## Films that contain lead: calculated mean nearest-neighbour distance and surface energy

The mean nearest-neighbour distance and surface energy shown in the table for 11 films that contain lead are not measured but computed, using PET-MAD-S 1.6 as implemented in UPET 0.3.1.

```
crystal	crystal structure	film	mean nearest-neighbour distance (Å)	surface energy (J/m²)
SiPbC2(11-20)	R3m	5.1 Å	1.850	0.91
GePb2C(11-20)	R3m	8.2 Å	2.253	0.12
CdPbTeS(11-20)	R3m	6.4 Å	2.673	0.21
CdPbTeSe(11-20)	R3m	8.7 Å	2.692	0.23
PbS(001)	rock salt	11.8 Å	2.704	0.16
Sn4PbSe5(110)	I4/mmm	6.0 Å	2.709	0.12
Pb3SeS2(11-20)	P-3m1	4.2 Å	2.726	0.22
SnPb2TeS2(11-20)	P3m1	8.7 Å	2.738	0.21
SnPb4Se5(110)	I4/mmm	12.1 Å	2.811	0.17
PdPb4(110)	Ccce	5.9 Å	2.922	0.31
Pb5Te4Se(100)	C2/m	6.6 Å	2.960	0.40
```

The mean nearest-neighbour distance ranges from 1.850 Å for SiPbC2(11-20) up to 2.960 Å for Pb5Te4Se(100), so these two crystals mark the smallest and the largest mean nearest-neighbour distance in the table. For this set of crystals, the mean nearest-neighbour distance and the surface energy vary largely independently of one another.